**Results for crystals of three elements: density, volume per atom and formation energy**

For 13 crystals of three elements, the density, volume per atom and formation energy were calculated with PBEsol using VASP, and the results are gathered in the following table.

\begin{tabular}{lrrrr}
\hline
crystal & structure & density (g/cm³) & volume per atom (Å³) & formation energy (eV/atom) \\
\hline
NiPt3Si4 & Cmc2\_1 & 11.074 & 14.175 & -0.70 \\
Zn2PbO4 & Cmmm & 7.577 & 12.584 & -1.23 \\
TaSbO5 & Pmmm & 6.576 & 13.806 & -2.08 \\
MgPbO3 & cubic perovskite & 6.418 & 14.463 & -0.89 \\
InAlN2 & P-6m2 & 5.601 & 12.587 & -0.41 \\
Ba3Zn2Cd & P-3m1 & 5.457 & 33.228 & -0.19 \\
Ga5SbAs4 & I-4m2 & 5.365 & 23.835 & -0.26 \\
ZnSiSb2 & R3m & 5.110 & 27.378 & 0.13 \\
Zn3TeS2 & R3 & 4.893 & 21.939 & -0.62 \\
Ti4Al3In & Cmmm & 4.891 & 16.433 & -0.35 \\
Ti7NiSi8 & Pm & 4.520 & 14.201 & -0.72 \\
CdCO & I2\_12\_12\_1 & 4.503 & 17.260 & 0.28 \\
Si8GeC & R3m & 2.807 & 18.298 & 0.20 \\
\hline
\end{tabular}

- Within this set, Ba3Zn2Cd has the largest volume per atom, at 33.228 Å³, whereas Zn2PbO4 has the smallest volume per atom, at 12.584 Å³.
- There is a general tendency for the volume per atom to increase along with the formation energy: a higher formation energy usually goes together with a larger volume per atom.
- The comparison between InAlN2 and MgPbO3 does not fit this picture. The formation energy of InAlN2 is -0.41 eV/atom, higher than the -0.89 eV/atom of MgPbO3, but the volume per atom of InAlN2 is smaller, at 12.587 Å³ compared with 14.463 Å³.